Listed below are 16 crystals that contain palladium with their net spin moment per atom and density, calculated in VASP at the PBEsol level. Unlike the other columns, the mean atomic mass comes directly from the formula.

```
crystal	mean atomic mass (u)	net moment per atom (μB)	density (g/cm³)
NiPd (Imma)	82.56	0.55	10.82
TiCu2Pd (P4/mmm)	70.34	0.27	8.71
Fe2Pd (CdI2 type)	72.70	1.93	9.48
Fe3PdN (Pm-3m)	57.59	1.59	8.72
Mn2NiPd (I4/mmm)	68.75	2.18	8.64
Mn2FeNi12Pd (Pmmm)	61.03	1.01	9.26
MnNi6Pd (P4/mmm)	64.19	0.81	9.56
Fe5Co2Pd2Pt (Amm2)	80.50	1.84	10.69
Eu3In4Pd4 (I-43m)	121.89	1.91	8.43
GdPd3B (Pm-3m)	97.46	1.42	10.35
Mn2Fe3Ni3Pd2 (P4mm)	66.63	1.81	9.10
Fe6PdSn4 (R-3m)	83.30	1.09	9.23
Fe2NiPdB4 (Pm)	40.01	0.03	8.02
Ni2PdPt (R-3m)	104.72	0.52	13.52
Ni3Pd (P-6m2)	70.62	0.56	10.05
NiPd (P6/mmm)	82.56	0.51	9.53
```

Mn2NiPd shows the largest net spin moment per atom in the table, 2.18 μB. The smallest net spin moment per atom, 0.03 μB, belongs to Fe2NiPdB4. In this set, the net spin moment per atom does not follow the density in any clear way. A similar density does not imply a similar net spin moment per atom: TiCu2Pd has 8.71 g/cm³ and 0.27 μB, Mn2NiPd has 8.64 g/cm³ and 2.18 μB.

These results do not establish that all listed crystals can be made, and some of them are known only on paper.